## Computed band gap and refractive index for a set of crystals that contain magnesium

Using VASP with LDA, we calculated the band gap and refractive index of 9 crystals that contain magnesium. The table summarizes the values. Structural relaxation was done in advance with r2SCAN, and these calculations start from the relaxed structures. Unlike the other columns, the mean atomic mass comes from the formula alone, not from the calculations.

| crystal | structure | mean atomic mass (u) | band gap (eV) | long-wavelength refractive index |
|---|---|---|---|---|
| MgHfO3 | R-3 | 50.2 | 4.91 | 1.990 |
| MgH2 | Pbcn | 8.8 | 3.28 | 2.077 |
| MgS | NiAs type | 28.2 | 3.22 | 2.356 |
| Mg6SeS5 | P-62m | 32.1 | 3.02 | 2.396 |
| MgH2 | Pa-3 | 8.8 | 2.26 | 2.210 |
| MgBeC4 | Cmmm | 13.6 | 1.99 | 2.252 |
| Mg2TaAlO6 | Fm-3m | 35.3 | 1.56 | 2.113 |
| MgH2 | Pnma | 8.8 | 1.55 | 2.459 |
| Mg3N2 | R-3c | 20.2 | 1.35 | 2.454 |

The band gap and the refractive index mostly move in opposite directions. A crystal with a larger band gap usually has a lower refractive index. Compare MgS and Mg2TaAlO6: the band gap is larger for MgS (3.22 eV as opposed to 1.56 eV), yet the refractive index of MgS is higher, at 2.356 against 2.113. The band gap ranges from 1.35 eV for Mg3N2 to 4.91 eV for MgHfO3.